Density and mean nearest-neighbour distance of 12 crystals that contain germanium, from HISS calculations in the unnamed plane-wave code. Mean atomic mass follows from the formula, not from the calculations.

| crystal | structure | mean atomic mass (u) | density (g/cm³) | mean nearest-neighbour distance (Å) |
|---|---|---|---|---|
| MgGeBi2 | I-42d | 128.72 | 6.337 | 2.763 |
| Re2SiGe | P2_1 | 118.28 | 14.224 | 2.396 |
| WGe2 | I4/mmm | 109.70 | 12.383 | 2.647 |
| HfGeSe4 | I4_1/a | 94.50 | 7.034 | 2.441 |
| Pd4SiGe | P4/mmm | 87.73 | 9.277 | 2.461 |
| CdGeAs2 | I-42d | 83.72 | 5.602 | 2.479 |
| V3Ge | Pm-3n | 56.36 | 7.210 | 2.420 |
| Co2SiGe | P2_1 | 54.65 | 8.386 | 2.275 |
| HfGeO4 | I4_1/a | 52.52 | 8.562 | 1.817 |
| LiCoNiGe | F-43m | 49.30 | 7.787 | 2.390 |
| SrGeO3 | cubic perovskite | 41.65 | 6.435 | 2.043 |
| TiZn2GeO6 | R3 | 34.73 | 5.976 | 1.885 |

Of all entries, MgGeBi2 has the largest mean nearest-neighbour distance and HfGeO4 the smallest mean nearest-neighbour distance, with 2.763 Å and 1.817 Å. Mostly, a crystal with a larger mean nearest-neighbour distance also has a higher mean atomic mass. An exception is CdGeAs2: its mean nearest-neighbour distance is larger than that of Re2SiGe (2.479 Å against 2.396 Å), yet its mean atomic mass is lower (83.72 u against 118.28 u). Re2SiGe and LiCoNiGe have nearly the same mean nearest-neighbour distance (2.396 Å, 2.390 Å) but clearly different mean atomic mass (118.28 u, 49.30 u).